## Crystals that contain sodium, calculated band gaps

We ran PBE calculations in GPAW for 7 crystals that contain sodium. The table shows the resulting band gaps. All calculations start from structures relaxed with PBEsol. The column for mean atomic mass comes from the formula alone.

\begin{tabular}{lrr}
\hline
crystal & mean atomic mass (u) & band gap (eV) \\
\hline
NaI (rock salt) & 74.9 & 3.761 \\
KNaH2O2 (Pm) & 16.0 & 2.975 \\
NaInS2 (R-3m) & 50.5 & 1.890 \\
NaLi3Se2 (Cmme) & 33.6 & 1.687 \\
NaMoO2 (R-3m) & 37.7 & 0.000 \\
NaLaPb2O6 (Amm2) & 67.2 & 0.000 \\
Na6CS (R-3m) & 22.8 & 0.000 \\
\hline
\end{tabular}

Sorting by band gap does not bring any clear order into the mean atomic mass.